## Gap between filled and empty levels, outward shift of the neighbours and maximum shift of a host atom of point defects in crystals that contain selenium

The gap between filled and empty levels, outward shift of the neighbours and maximum shift of a host atom shown below were not measured but calculated, with LDA in the unnamed plane-wave code, for 8 point defects in crystals that contain selenium.

| crystal | crystal structure | defect | gap between filled and empty levels (eV) | mean outward shift of neighbours (Å) | max. shift of a host atom (Å) |
|---|---|---|---|---|---|
| Hg8Te2Se3S3 | P3m1 | Hg vacancy (site 8 of 8), cell of 47 atoms | 0.0 | −0.137 | 0.5 |
| SnPbSeS | – | S-on-Se antisite, sheet, cell of 36 atoms | 1.1 | −0.048 | 0.1 |
| Mg3Cd5Te6Se2 | R3m | Cd vacancy (site 5 of 5), cell of 47 atoms | 0.0 | −0.077 | 0.2 |
| Bi3Sb3Te5Se4 | – | Se-on-Te antisite (site 5 of 5), sheet, cell of 30 atoms | 0.6 | −0.025 | 0.0 |
| AlGaCu2Se4 | I-4 | Al vacancy, cell of 39 atoms | 0.0 | −0.193 | 0.2 |
| In4SeS5 | C2 | S-on-Se antisite, cell of 40 atoms | 0.2 | −0.068 | 0.1 |
| CaSeS | Cc | Se vacancy, cell of 23 atoms | 0.8 | −0.140 | 0.4 |
| ZnCu2GeSe4 | I-4 | Cu-on-Ge antisite, cell of 32 atoms | 0.0 | −0.071 | 0.1 |

Of all the crystals listed, the Se-on-Te antisite in Bi3Sb3Te5Se4 has the largest outward shift of the neighbours (−0.025 Å) and the Al vacancy in AlGaCu2Se4 the smallest (−0.193 Å). As a rule of thumb for this table, a larger outward shift of the neighbours mostly comes with a smaller maximum shift of a host atom, even if not every pair of crystals follows it. The comparison of the Hg vacancy in Hg8Te2Se3S3 with the Al vacancy in AlGaCu2Se4 goes against the trend. Although the Hg vacancy in Hg8Te2Se3S3 has the larger outward shift of the neighbours of the two, −0.137 Å rather than −0.193 Å, its maximum shift of a host atom is larger: 0.5 Å against 0.2 Å.